CP2K 2026.2 calculations with LDA gave the band gaps of the 10 crystals that contain magnesium in the table. Structures were relaxed beforehand with PBE. The mean atomic mass is taken from the formula, not computed.

```
crystal	structure	band gap (eV)	mean atomic mass (u)
MgFeB4	P6/mmm	0.0	20.57
MgZnTe2	Pmc2_1	1.4	86.22
MgO	Pm-3n	2.6	20.15
Mg2SnS4	Pnma	1.8	42.22
Mg7MnAs4	P-42m	0.0	43.73
MgTlH3	cubic perovskite	0.6	46.34
La2Mg17	P6_3/mmc	0.0	36.37
Mg2TiGeO6	R3	3.1	26.51
Mg4CuO5	R-3m	0.0	24.08
MgMn2Al4Ni	Pmmm	0.0	37.60
```

If the table is split, the 3 crystals that contain oxygen come to a mean band gap of 1.9 eV, the rest to 0.5 eV. No consistent trend links band gap and mean atomic mass in these data.